### Table of mean nearest-neighbour distance and electron affinity for single layers

For 13 single layers, the mean nearest-neighbour distance and electron affinity given below were calculated with r2SCAN using GPAW.

```json
[
  {"crystal": "AlP", "mean nearest-neighbour distance (Å)": 2.263, "electron affinity (eV)": 2.7},
  {"crystal": "SiAs", "mean nearest-neighbour distance (Å)": 2.360, "electron affinity (eV)": 3.7},
  {"crystal": "MnBi2Te4", "mean nearest-neighbour distance (Å)": 2.996, "electron affinity (eV)": 4.0},
  {"crystal": "In4Te2SeS", "mean nearest-neighbour distance (Å)": 2.657, "electron affinity (eV)": 4.1},
  {"crystal": "GeBiSbTe4", "mean nearest-neighbour distance (Å)": 2.987, "electron affinity (eV)": 4.2},
  {"crystal": "ZrPbBr6", "mean nearest-neighbour distance (Å)": 2.690, "electron affinity (eV)": 4.2},
  {"crystal": "TaReSe2S2", "mean nearest-neighbour distance (Å)": 2.441, "electron affinity (eV)": 4.4},
  {"crystal": "Hf3SeS5", "mean nearest-neighbour distance (Å)": 2.560, "electron affinity (eV)": 5.0},
  {"crystal": "ZrHf3SeS7", "mean nearest-neighbour distance (Å)": 2.556, "electron affinity (eV)": 5.1},
  {"crystal": "ZrHf3Se5S3", "mean nearest-neighbour distance (Å)": 2.602, "electron affinity (eV)": 5.1},
  {"crystal": "CdGeBr6", "mean nearest-neighbour distance (Å)": 2.536, "electron affinity (eV)": 5.4},
  {"crystal": "MgGeBr6", "mean nearest-neighbour distance (Å)": 2.520, "electron affinity (eV)": 5.5},
  {"crystal": "ZrSnSe4", "mean nearest-neighbour distance (Å)": 2.692, "electron affinity (eV)": 6.2}
]
```

Across the table, the electron affinity and the mean nearest-neighbour distance vary without a recognizable connection. Among the crystals listed, MnBi2Te4 has the largest mean nearest-neighbour distance, at 2.996 Å, and AlP the smallest mean nearest-neighbour distance, at 2.263 Å.